The entries in the table are the densities of states near the Fermi level of 18 crystals that contain scandium, computed with PBE in FLEUR MaX-R8.1. The crystal structures used here had been relaxed beforehand with PBEsol. The mean atomic mass is simply obtained from the formula, whereas the other values come from the calculations.

| crystal | structure | mean atomic mass (u) | DOS within 0.2 eV of the Fermi level (states/eV per atom) |
|---|---|---|---|
| ScTaN2 | P6_3/mmc | 63 | 0.018 |
| Sc3HfN4 | Pm-3m | 46 | 0.145 |
| ScIrSi3 | I4mm | 64 | 0.320 |
| ScTaP2 | P-3m1 | 72 | 0.323 |
| ScZnAu | Cmcm | 102 | 0.417 |
| Sc3SnC | Pm-3m | 53 | 0.487 |
| ScInO3 | cubic perovskite | 42 | 0.493 |
| Sc3PbC | Pm-3m | 71 | 0.503 |
| Sc2TeSe | R-3m | 74 | 0.561 |
| Sc4Al3Ru | Im-3m | 45 | 0.601 |
| Sc2Ni2Sn | P4/mbm | 65 | 0.657 |
| ScNbGa2 | Pmm2 | 69 | 0.698 |
| ScZrPt4 | F-43m | 153 | 0.700 |
| ScNi2 | cubic Laves | 54 | 0.721 |
| ScMn2Sb2 | P-3m1 | 80 | 0.769 |
| ScRuB | P-62m | 52 | 0.772 |
| ScGaO3 | cubic perovskite | 33 | 0.944 |
| Sc6NiTe2 | P-62m | 65 | 1.264 |

Between the mean atomic mass and the density of states near the Fermi level there is no clear relation in this table. The density of states near the Fermi level ranges from 0.018 states/eV per atom for ScTaN2 to 1.264 states/eV per atom for Sc6NiTe2. With 64 u and 65 u, ScIrSi3 and Sc6NiTe2 are close in mean atomic mass, yet their density of states near the Fermi level is 0.320 states/eV per atom and 1.264 states/eV per atom respectively.